## Computed density of states near the Fermi level, mean nearest-neighbour distance and Fermi velocity for crystals that contain indium

I calculated the density of states near the Fermi level, mean nearest-neighbour distance and Fermi velocity of 9 crystals that contain indium with r2SCAN in the unnamed plane-wave code, and the table below lists the results. Unlike the other columns, the mean atomic mass is not computed but read off the formula.

| crystal | structure | mean atomic mass (u) | DOS within 0.2 eV of the Fermi level (states/eV per atom) | mean nearest-neighbour distance (Å) | mean Fermi velocity (×10⁵ m/s) |
|---|---|---|---|---|---|
| InAu2Sn | P-6m2 | 157 | 0.3 | 2.83 | 10.891 |
| InCu2Ag | F-43m | 87 | 0.3 | 2.72 | 13.376 |
| InCuSn | Amm2 | 99 | 0.3 | 2.84 | 11.524 |
| InP | NiAs type | 73 | 0.3 | 2.76 | 6.380 |
| ScInP2 | P4/mmm | 55 | 0.3 | 2.69 | 5.539 |
| InCuO2 | P3m1 | 53 | 0.4 | 2.06 | 1.945 |
| In2AsP | R-3m | 84 | 0.5 | 2.78 | 6.828 |
| Al3In | I4/mmm | 49 | 0.4 | 2.96 | 14.852 |
| InNi2Ag | F-43m | 85 | 0.6 | 2.66 | 5.758 |

The mean nearest-neighbour distance of Al3In, 2.96 Å, is the largest mean nearest-neighbour distance here, while that of InCuO2, 2.06 Å, is the smallest mean nearest-neighbour distance. Where the Fermi velocity is higher, the mean nearest-neighbour distance is usually larger too. The rule is not strict. InCu2Ag and InAu2Sn do not fit the trend: Fermi velocity 13.376 ×10⁵ m/s against 10.891 ×10⁵ m/s, yet mean nearest-neighbour distance 2.72 Å against 2.83 Å, so the mean nearest-neighbour distance of InCu2Ag is smaller.